## Results for the mean nearest-neighbour distance and density of crystals of space group Ia-3

Using UPET and PET-OMAD-S, we determined the mean nearest-neighbour distance and density of 6 crystals of space group Ia-3. The table summarizes these results. The column for mean atomic mass followed from the composition alone and did not depend on the calculations.

```
crystal,mean atomic mass (u),mean nearest-neighbour distance (Å),density (g/cm³)
Al2O3,20.39,1.866,3.82
Zn3P2,51.62,2.351,4.78
Ge,72.63,2.451,5.78
Ga2O3,37.49,1.946,6.21
Sn,118.71,2.848,6.29
In2O3,55.53,2.145,7.01
```

Crystals with a larger mean nearest-neighbour distance mostly showed a higher mean atomic mass as well. Against this tendency, the mean nearest-neighbour distance of Zn3P2 (2.351 Å) exceeded that of In2O3 (2.145 Å), while the mean atomic mass of Zn3P2, at 51.62 u, was lower than that of In2O3, at 55.53 u. In the series Al2O3 1.866 Å, Ga2O3 1.946 Å, In2O3 2.145 Å, where only one element changed down its group, the mean nearest-neighbour distance grew with each step.